We ran PET-OMat-S calculations in UPET for 11 crystals of four elements. The table shows the resulting density, elastic constant C44 and volume per atom.

| crystal | structure | density (g/cm³) | C44 (GPa) | volume per atom (Å³) |
|---|---|---|---|---|
| Y2MgP2Br2 | R3m | 3.46 | 9.9 | 29.1 |
| Li2BiSbS6 | R-3 | 3.94 | 10.2 | 22.6 |
| KMnRuAs2 | I-4m2 | 5.29 | 18.6 | 21.6 |
| Pt2Re2SnSb | R3m | 13.82 | 2.5 | 20.1 |
| Li2BeSnS4 | I-4 | 2.80 | 30.5 | 20.0 |
| MnNiRhPb | F-43m | 11.23 | 49.2 | 15.7 |
| Zn2Ru4GeSn | P4/mmm | 10.32 | 76.8 | 14.6 |
| Li2MgMnPd4 | R-3m | 7.39 | 29.9 | 14.6 |
| TiFeCoPt | P4mm | 10.95 | 79.0 | 13.6 |
| Ti4AlSiC2 | P-6m2 | 4.17 | 116.1 | 13.5 |
| FeCo2SnB | P4/mmm | 8.67 | 74.0 | 11.6 |

Ti4AlSiC2 has the highest elastic constant C44 here (116.1 GPa). Pt2Re2SnSb has the lowest (2.5 GPa). Where the elastic constant C44 is higher, the volume per atom is usually smaller. Compare Li2BiSbS6 (elastic constant C44 10.2 GPa, volume per atom 22.6 Å³) with Pt2Re2SnSb (elastic constant C44 2.5 GPa, volume per atom 20.1 Å³). Here the crystal with the higher elastic constant C44 has the larger volume per atom.

These results say nothing about whether each crystal can actually be made. Some are known only from calculations.